Results for crystals that contain silicon: net spin moments per atom

For 11 crystals that contain silicon, the net spin moments per atom were calculated with SCAN using VASP, and the results are given below. A prior relaxation with r2SCAN provided the crystal structures for these calculations. Unlike the other columns, the mean atomic mass comes directly from the formula, not from the calculations. Whether each of these crystals can be made is not shown by calculations of this kind. Some of them exist only on paper.

| crystal | structure | net moment per atom (μB) | mean atomic mass (u) |
|---|---|---|---|
| TaIr2MoSi2 | Pmn2_1 | 0.15 | 120 |
| NbIr2MoSi2 | Pmn2_1 | 0.15 | 105 |
| HfCoPtSi2 | Cmme | 0.18 | 98 |
| Co6Ni2SiGe3 | Pm | 0.39 | 60 |
| Co3NiSiGe | Pm | 0.39 | 56 |
| Co6Ni2Si3Ge | Pm | 0.38 | 52 |
| Co3NiSi2 | Pm | 0.37 | 49 |
| V2CoNi2Si4 | P3m1 | 0.16 | 43 |
| Cu6SiO8 | F-43m | 0.40 | 36 |
| CuSi2SnO6 | C2/c | 0.10 | 33 |
| Ti2CrSiC4 | P3m1 | 0.25 | 28 |

In this table, net spin moment per atom and mean atomic mass show no clear relation. Of all entries, Cu6SiO8 has the largest net spin moment per atom, 0.40 μB, and CuSi2SnO6 the smallest, 0.10 μB. The mean net spin moment per atom is 0.39 μB among the 3 crystals that contain germanium and 0.22 μB among the others.